The table lists mean nearest-neighbour distance, density of states near the Fermi level and formation energy for 9 crystals that contain molybdenum, calculated with r2SCAN in the unnamed code.

```
crystal   structure  mean nearest-neighbour distance (Å)  DOS within 0.2 eV of the Fermi level (states/eV per atom)  formation energy (eV/atom)
W3Mo       P4_2/mmc                                 2.59                                                      0.370                        0.10
Al2Mo        P6/mmm                                 2.59                                                      0.514                       -0.17
NiMo3         Pm-3n                                 2.50                                                      1.042                        0.06
Ta5Mo3       P4/mmm                                 2.77                                                      0.890                       -0.17
W7Mo          P-4m2                                 2.60                                                      0.295                        0.11
AgMo      CsCl type                                 2.77                                                      1.252                        1.05
Al2W3Mo3        R32                                 2.55                                                      0.426                       -0.17
WMoN2          Imm2                                 2.16                                                      0.511                       -0.30
CrAlMoC      P6_3mc                                 2.17                                                      0.599                       -0.13
```

AgMo has the highest density of states near the Fermi level in the table (1.252 states/eV per atom), and W7Mo has the lowest density of states near the Fermi level (0.295 states/eV per atom). A plot of mean nearest-neighbour distance against density of states near the Fermi level for these crystals would show scatter rather than a trend. The 4 crystals that contain tungsten have a mean density of states near the Fermi level of 0.400 states/eV per atom, the others one of 0.859 states/eV per atom.